A table of films with (11-20) faces with their electron affinity, ionisation energy and minimum direct gap

Here are 9 films with (11-20) faces. For each one the table gives the electron affinity, ionisation energy and minimum direct gap. These are calculated values, from revPBE+D3(BJ) runs in VASP 6.6.1. Before these calculations, each crystal structure had been relaxed with PBE.

```
crystal            crystal structure             film  electron affinity (eV)  ionisation energy (eV)  minimum direct gap (eV)
Ge3Sn(11-20)                     R3m  4.2 Å, H-capped                     3.3                    4.88                      1.9
GaIn2SbAs2(11-20)               P3m1            8.8 Å                     3.9                    4.70                      0.8
MgCdSeS(11-20)                   R3m            8.4 Å                     3.8                    6.08                      2.3
AlBAs2(11-20)                    R3m            7.4 Å                     4.3                    5.03                      1.0
AlInAs2(11-20)                   R3m            4.2 Å                     3.5                    5.30                      1.9
MgZnSeS(11-20)                  P3m1            6.0 Å                     3.2                    6.00                      2.8
In2SbP(11-20)                    R3m            8.9 Å                     3.9                    4.76                      0.9
AlGaInAs3(11-20)                P3m1            4.2 Å                     3.5                    5.24                      1.8
Zn2SeS(11-20)                    R3m            7.9 Å                     3.6                    5.81                      2.2
```

AlBAs2(11-20) has the largest electron affinity in the table, at 4.3 eV. MgZnSeS(11-20) has the smallest electron affinity, at 3.2 eV. Crystals with a larger electron affinity tend to have a smaller minimum direct gap. The rule is not strict. MgCdSeS(11-20) is an exception. Its electron affinity is larger than that of Ge3Sn(11-20) (3.8 eV against 3.3 eV). Yet its minimum direct gap is larger: 2.3 eV against 1.9 eV.